Using SevenNet 0.13.0 with SevenNet-0, the volume per atom and formation energy were calculated for 9 crystals that contain oxygen, and the table below gives the values. As for the mean atomic mass, it follows from the formula rather than from the calculations.

| crystal | volume per atom (Å³) | formation energy (eV/atom) | mean atomic mass (u) |
|---|---|---|---|
| Sr2ZrHfO6 (C2/m) | 14.1 | -3.35 | 54 |
| ZrO2 (rutile) | 13.4 | -3.33 | 41 |
| Y2SiGeO7 (Pm) | 13.8 | -2.94 | 36 |
| MgTiO3 (Pnma) | 10.1 | -2.92 | 24 |
| SrCaTiSnO6 (I-4) | 12.6 | -2.70 | 39 |
| SrCaNbSnO6 (P4mm) | 13.9 | -2.45 | 44 |
| Al2Ge2O7 (C2/c) | 11.9 | -2.31 | 28 |
| ZrNbPb2O6 (Fm-3m) | 14.4 | -2.19 | 69 |
| NaSbSeO (R3m) | 19.7 | -0.83 | 60 |

Where the volume per atom is larger, the mean atomic mass is mostly higher too. Compared with ZrO2, Y2SiGeO7 has the larger volume per atom (13.8 Å³ against 13.4 Å³). Even so, its mean atomic mass is lower: 36 u against 41 u.